**Minimum direct gap and effective electron mass of crystals of two elements**

Using VASP with r2SCAN+rVV10, we computed the minimum direct gap and effective electron mass of 13 crystals of two elements, and the table reports the results. Only the mean atomic mass is not a computed quantity here, as it is determined by the formula.

```
crystal,structure,minimum direct gap (eV),mean atomic mass (u),electron mass (mₑ)
GeH,P-3m1,1.274,36.8,0.074
PbS,Cmcm,1.461,119.6,0.244
PtS2,P6_3mc,1.256,86.4,0.317
B6O,R-3m,2.095,11.6,0.325
MgO,rock salt,5.745,20.2,0.366
BiI3,P-31m,2.555,147.4,0.391
SrO,P4/nmm,4.207,51.8,0.411
MgS,Cmcm,3.799,28.2,0.517
TiO2,fluorite,2.166,26.6,0.808
B2S3,P3_121,2.496,23.6,1.606
MoBr6,Im-3m,1.036,82.2,1.612
MoCl6,Im-3m,1.668,44.1,2.350
RuO4,C2/c,2.608,33.0,2.362
```

Sorting the crystals by minimum direct gap does not bring any clear order into their effective electron masses. Among these crystals, RuO4 has the largest effective electron mass, 2.362 mₑ, and GeH the smallest, 0.074 mₑ.